Listed below are 17 crystals of two elements together with their formation energy and transverse speed of sound. These values were obtained from r2SCAN+D3(BJ) calculations in VASP.

| crystal | structure | formation energy (eV/atom) | transverse speed of sound (km/s) |
|---|---|---|---|
| SiC | zinc blende | −0.38 | 7.97 |
| Mg2Si | antifluorite | −0.20 | 5.12 |
| ZrSe2 | P2_1/c | −1.49 | 2.44 |
| PtS2 | Pa-3 | −0.24 | 2.50 |
| TiS2 | Pa-3 | −1.27 | 3.62 |
| CdSe | NiAs type | −0.62 | 1.51 |
| SrSe | rock salt | −2.41 | 2.61 |
| SrTe | rock salt | −2.06 | 2.20 |
| Sr2Si | antifluorite | −0.47 | 2.55 |
| Mg3Sb2 | P-3m1 | −0.48 | 2.28 |
| CuI | wurtzite | −0.34 | 1.61 |
| CaH2 | fluorite | −0.67 | 4.35 |
| CdSe | wurtzite | −0.72 | 1.61 |
| CdSe | zinc blende | −0.73 | 1.63 |
| CuTe | rock salt | 0.01 | 1.86 |
| Ba2Si | antifluorite | −0.39 | 1.75 |
| CdSe | rock salt | −0.66 | 2.25 |

From these data, no systematic connection between formation energy and transverse speed of sound can be identified. The highest transverse speed of sound in the table belongs to SiC (7.97 km/s). The lowest belongs to CdSe (NiAs type) (1.51 km/s). Separating the 4 crystals that contain silicon from the rest gives mean transverse speeds of sound of 4.35 km/s and 2.34 km/s, respectively.